Calculations with PBEsol, carried out in the unnamed plane-wave code, gave the lattice parameter c, effective hole mass and mean nearest-neighbour distance of 6 crystals of space group Cmc2_1 that contain sulfur shown in the table.

\begin{tabular}{lrrr}
\hline
crystal & c (Å) & hole mass (mₑ) & mean nearest-neighbour distance (Å) \\
\hline
Ag5PS4 & 8.91 & 0.72 & 2.34 \\
K2SeS2 & 7.30 & 1.31 & 2.63 \\
MgZn2Se2S & 6.54 & 0.39 & 2.38 \\
MgPb2Se2S & 6.08 & 0.20 & 2.64 \\
Mg2CdSeS2 & 6.65 & 0.67 & 2.48 \\
MgCd2Se2S & 6.84 & 0.38 & 2.52 \\
\hline
\end{tabular}

- Of the crystals in the table, K2SeS2 had the largest effective hole mass (1.31 mₑ) and MgPb2Se2S the smallest effective hole mass (0.20 mₑ).
- When the crystals were compared pairwise, the one with the larger lattice parameter c usually also had the larger effective hole mass.
- An exception was Ag5PS4, whose lattice parameter c of 8.91 Å exceeded the 7.30 Å of K2SeS2, while its effective hole mass of 0.72 mₑ was smaller than the 1.31 mₑ of K2SeS2.